## Computed values of bulk moduli for crystals that contain copper

The table lists the bulk moduli of 11 crystals that contain copper, as calculated with LDA in the unnamed plane-wave code. Mean atomic masses are obtained from the formulas alone and were not calculated.

| crystal | structure | mean atomic mass (u) | bulk modulus (GPa) |
|---|---|---|---|
| CuAl | Pm-3m | 45.3 | 140 |
| CuIn | P6_3/mmc | 89.2 | 95 |
| Cu2Sb | P4/nmm | 83.0 | 119 |
| Cu3Ge | P6_3/mmc | 65.8 | 164 |
| Cu3Pd | Pm-3m | 74.3 | 199 |
| LaCu2 | AlB2 type | 88.7 | 80 |
| Cu3Si | I4/mmm | 54.7 | 183 |
| CuAu3 | I4/mmm | 163.6 | 192 |
| PtCu | R-3m | 129.3 | 249 |
| Ba2CuO2Br | R-3m | 75.0 | 52 |
| Zn8Cu5 | I-43m | 64.7 | 144 |

Among the crystals listed, PtCu has the highest bulk modulus, at 249 GPa, and Ba2CuO2Br the lowest, at 52 GPa. The mean atomic mass and the bulk modulus do not appear to be related in any clear way here. The bulk modulus is 199 GPa for Cu3Pd and 52 GPa for Ba2CuO2Br, a clear difference, even though the mean atomic mass is almost the same (74.3 u and 75.0 u).